We calculated the Debye temperature, maximum zone-centre phonon frequency without LO shift and Young's modulus of 7 crystals with the cubic Laves structure with PBE in VASP 6.6.1. The table gives the values.

```
crystal	elastic Debye temperature (K)	max. phonon at Γ, no LO shift (cm⁻¹)	Young's modulus (GPa)
HfAl2	450	486.34	222
V2W	405	452.46	254
LuAl2	377	410.01	147
HfZn2	305	276.49	147
MgW2	294	227.10	170
NaPt2	292	232.10	172
CaPd2	283	239.04	99
```

The Debye temperature and the maximum zone-centre phonon frequency without LO shift mostly rose together: crystals with a higher Debye temperature generally showed a higher maximum zone-centre phonon frequency without LO shift. The tendency did not hold for MgW2 and CaPd2. Although the Debye temperature of MgW2 was higher (294 K, compared with 283 K), its maximum zone-centre phonon frequency without LO shift came out lower (227.10 cm⁻¹, compared with 239.04 cm⁻¹). HfAl2 gave the highest maximum zone-centre phonon frequency without LO shift of all the crystals listed (486.34 cm⁻¹), and MgW2 gave the lowest maximum zone-centre phonon frequency without LO shift (227.10 cm⁻¹).